9 crystals that contain zirconium listed. Their Fermi velocity, band gap, density of states near the Fermi level and mean nearest-neighbour distance were calculated with rSCAN, run in VASP.

```
crystal           mean Fermi velocity (×10⁵ m/s)  band gap (eV)  DOS within 0.2 eV of the Fermi level (states/eV per atom)  mean nearest-neighbour distance (Å)
ZrRu (CsCl type)                           6.671           0.00                                                      0.260                               2.8216
ZrAs (rock salt)                           7.380           0.00                                                      0.501                               2.7267
ZrHf (WC type)                             3.667           0.00                                                      0.782                               3.1502
ZrN (NiAs type)                            4.885           0.00                                                      0.321                               2.3240
ZrTi (CsCl type)                           3.133           0.00                                                      2.113                               2.9554
ZrN (rock salt)                           10.488           0.00                                                      0.323                               2.2909
ZrHfN2 (P4/mmm)                           10.264           0.00                                                      0.304                               2.2707
ZrTa (P-3m1)                               2.834           0.00                                                      1.531                               2.9899
ZrC (NiAs type)                            4.367           0.00                                                      0.251                               2.3979
```

Where the mean nearest-neighbour distance is larger, the Fermi velocity is mostly lower. Compare ZrRu and ZrC. ZrRu has the larger mean nearest-neighbour distance, 2.8216 Å against 2.3979 Å. But its Fermi velocity is higher, 6.671 ×10⁵ m/s against 4.367 ×10⁵ m/s. Mean nearest-neighbour distance is almost equal for ZrN (NiAs type) and ZrN (rock salt), at 2.3240 Å and 2.2909 Å. But Fermi velocity is 4.885 ×10⁵ m/s for ZrN (NiAs type) and 10.488 ×10⁵ m/s for ZrN (rock salt).